This table collects calculated effective hole mass, transverse speed of sound and minimum optical phonon frequency for 11 crystals of space group I-4. The calculations were carried out in the unnamed plane-wave code with PBEsol.

```json
[
  {"crystal": "GaInCdTe4", "hole mass (mₑ)": 0.18, "transverse speed of sound (km/s)": 1.67, "min. optical phonon at Γ (cm⁻¹)": 46.9},
  {"crystal": "BeAg2SnSe4", "hole mass (mₑ)": 0.18, "transverse speed of sound (km/s)": 1.80, "min. optical phonon at Γ (cm⁻¹)": 26.6},
  {"crystal": "BeAg2SnS4", "hole mass (mₑ)": 0.47, "transverse speed of sound (km/s)": 2.13, "min. optical phonon at Γ (cm⁻¹)": 35.5},
  {"crystal": "InCu2BSe4", "hole mass (mₑ)": 0.19, "transverse speed of sound (km/s)": 2.32, "min. optical phonon at Γ (cm⁻¹)": 57.7},
  {"crystal": "GaCu2BSe4", "hole mass (mₑ)": 0.37, "transverse speed of sound (km/s)": 2.60, "min. optical phonon at Γ (cm⁻¹)": 65.6},
  {"crystal": "AlCu2BSe4", "hole mass (mₑ)": 0.39, "transverse speed of sound (km/s)": 2.69, "min. optical phonon at Γ (cm⁻¹)": 65.7},
  {"crystal": "Al2CuAgS4", "hole mass (mₑ)": 0.73, "transverse speed of sound (km/s)": 2.71, "min. optical phonon at Γ (cm⁻¹)": 54.2},
  {"crystal": "Li2BeSnS4", "hole mass (mₑ)": 0.64, "transverse speed of sound (km/s)": 2.74, "min. optical phonon at Γ (cm⁻¹)": 116.4},
  {"crystal": "Zn2SiGeAs4", "hole mass (mₑ)": 0.11, "transverse speed of sound (km/s)": 2.89, "min. optical phonon at Γ (cm⁻¹)": 69.2},
  {"crystal": "Al5AsP4", "hole mass (mₑ)": 0.33, "transverse speed of sound (km/s)": 4.09, "min. optical phonon at Γ (cm⁻¹)": 134.1},
  {"crystal": "ZnBeGe2N4", "hole mass (mₑ)": 0.50, "transverse speed of sound (km/s)": 4.58, "min. optical phonon at Γ (cm⁻¹)": 196.9}
]
```

On the whole, crystals with a higher minimum optical phonon frequency also have a higher transverse speed of sound, although the pattern is not perfect. One exception concerns GaCu2BSe4 and Al2CuAgS4. The minimum optical phonon frequency is higher for GaCu2BSe4 (65.6 cm⁻¹) than for Al2CuAgS4 (54.2 cm⁻¹), while the transverse speed of sound of GaCu2BSe4, at 2.60 km/s, is lower than that of Al2CuAgS4, at 2.71 km/s. Averaged over the 3 crystals that contain silver, the minimum optical phonon frequency is 38.8 cm⁻¹, compared with 94.1 cm⁻¹ for the rest. Going down the group in the series AlCu2BSe4 65.7 cm⁻¹, GaCu2BSe4 65.6 cm⁻¹, InCu2BSe4 57.7 cm⁻¹, the minimum optical phonon frequency goes down at every step.